**Crystals that contain copper: density, volume per atom and density of states near the Fermi level**

Calculated values of the density, volume per atom and density of states near the Fermi level for 13 crystals that contain copper are collected in the table. The calculations used AM05 in VASP 6.6.1. Only the formula is needed for the mean atomic mass, so it does not depend on the calculations.

```
crystal       structure  density (g/cm³)  volume per atom (Å³)  mean atomic mass (u)  DOS within 0.2 eV of the Fermi level (states/eV per atom)
CuRh3              Pmmm            11.93                 12.95                 93.07                                                      1.258
CuRu          CsCl type            11.08                 12.33                 82.31                                                      1.180
CoCu2Ag            Pmm2             9.72                 12.55                 73.47                                                      0.895
BeCu3O4           P-43m             5.55                  9.85                 32.96                                                      0.702
GaCuSn             I4mm             7.81                 17.85                 83.99                                                      0.390
Al3Cu              Cmmm             4.08                 14.69                 36.12                                                      0.351
Cu7Pd             Fm-3m             9.69                 11.81                 68.91                                                      0.289
Cu2Sb            P4/nmm             8.75                 15.75                 82.95                                                      0.283
NaCu2       cubic Laves             5.47                 15.18                 50.03                                                      0.277
Cu3Ag3Sn2         P-6m2             9.68                 16.12                 93.96                                                      0.262
Cu3SbS4           I-42m             4.79                 19.08                 55.08                                                      0.240
AlCu            WC type             5.68                 13.23                 45.26                                                      0.240
MgCuSb     half-Heusler             5.93                 19.56                 69.87                                                      0.145
```

A larger volume per atom mostly goes with a lower density of states near the Fermi level in this table. Compare GaCuSn with AlCu. The volume per atom of GaCuSn is larger (17.85 Å³ against 13.23 Å³), while its density of states near the Fermi level is higher (0.390 states/eV per atom against 0.240 states/eV per atom). CuRh3 has the highest density of states near the Fermi level in the table, 1.258 states/eV per atom, and MgCuSb the lowest, 0.145 states/eV per atom. Splitting the table, the 3 crystals that contain antimony give a mean density of states near the Fermi level of 0.223 states/eV per atom and the remaining ones 0.584 states/eV per atom.